**Crystals of space group Pmmm: Fermi velocity and net spin moment per atom**

Using VASP 6.6.1 with r2SCAN, the Fermi velocity and net spin moment per atom were calculated for 8 crystals of space group Pmmm. The table below shows what came out.

| crystal | mean Fermi velocity (×10⁵ m/s) | net moment per atom (μB) |
|---|---|---|
| CoPdPtW | 2.78 | 0.49 |
| Co2NiPt | 3.55 | 1.25 |
| AlCoNiIr | 3.79 | 0.63 |
| AlFeRe2 | 4.20 | 0.46 |
| CoPdPtRu | 4.23 | 1.27 |
| MnCoPdPt | 4.41 | 1.69 |
| Fe2NiPt | 4.42 | 1.77 |
| FeCoPdPt | 5.23 | 1.50 |

In this table, a higher Fermi velocity mostly comes with a larger net spin moment per atom. We should read this as a tendency, since not every pair of crystals follows it. One exception is given by AlFeRe2 and Co2NiPt, with values of Fermi velocity of 4.20 ×10⁵ m/s and 3.55 ×10⁵ m/s and values of net spin moment per atom of 0.46 μB and 1.25 μB. Here the crystal with the higher Fermi velocity, AlFeRe2, has the smaller net spin moment per atom. These results say nothing about whether each crystal can be made in practice. A few of them exist only on paper.